The table lists the shear modulus and minimum optical phonon frequency of 8 crystals of space group Pmm2, calculated with MACE-MPA-0 in MACE.

```
crystal,shear modulus (GPa),min. optical phonon at Γ (cm⁻¹)
MnFe2Co4Ni5,90.9,107.04
TaNbCo5Ru,105.2,104.79
Fe3Cu5,48.0,97.96
Zn3Ni3Pb2,9.8,50.87
CoAgAu2,28.4,50.36
AlGa3Bi3As,16.9,36.75
Ba10Al10InSn,18.5,33.32
Hg4Te2SeS,14.0,21.96
```

Minimum optical phonon frequency and shear modulus tend to rise together: a higher minimum optical phonon frequency mostly means a higher shear modulus. Zn3Ni3Pb2 is an exception: its minimum optical phonon frequency is higher than that of Ba10Al10InSn (50.87 cm⁻¹ against 33.32 cm⁻¹), yet its shear modulus is lower (9.8 GPa against 18.5 GPa). Crystals that contain cobalt (3 in the table) average 87.40 cm⁻¹ in minimum optical phonon frequency, the remaining ones 48.17 cm⁻¹. The minimum optical phonon frequency is highest for MnFe2Co4Ni5 and lowest for Hg4Te2SeS, at 107.04 cm⁻¹ and 21.96 cm⁻¹.